This table contains calculated maximum atomic spin moments for 8 crystals of space group I4/mmm. Method: r2SCAN. Code: VASP. The geometries were taken from a prior relaxation with PBE+U. The mean atomic mass is not a calculated result. It follows from the chemical formula.

\begin{tabular}{lrr}
\hline
crystal & mean atomic mass (u) & max. spin moment of an atom (μB) \\
\hline
Ba2ZrVO6 & 51 & 1.0 \\
CsNa2Ni2F7 & 36 & 1.7 \\
CsK2Ni2F7 & 38 & 1.7 \\
CsRb2Ni2F7 & 46 & 1.7 \\
InCo6O8 & 40 & 2.6 \\
Na3Fe2F7 & 26 & 3.6 \\
Ca3Fe2O6 & 30 & 3.9 \\
RbNa2Mn2F7 & 31 & 4.6 \\
\hline
\end{tabular}

The table shows a broad inverse relation between mean atomic mass and maximum atomic spin moment: a higher mean atomic mass usually accompanies a smaller maximum atomic spin moment. A deviation: InCo6O8 has mean atomic mass 40 u and maximum atomic spin moment 2.6 μB, while CsNa2Ni2F7 has mean atomic mass 36 u and maximum atomic spin moment 1.7 μB. Although the mean atomic mass of InCo6O8 is higher, its maximum atomic spin moment is larger. Extremes of maximum atomic spin moment: maximum 4.6 μB (RbNa2Mn2F7), minimum 1.0 μB (Ba2ZrVO6).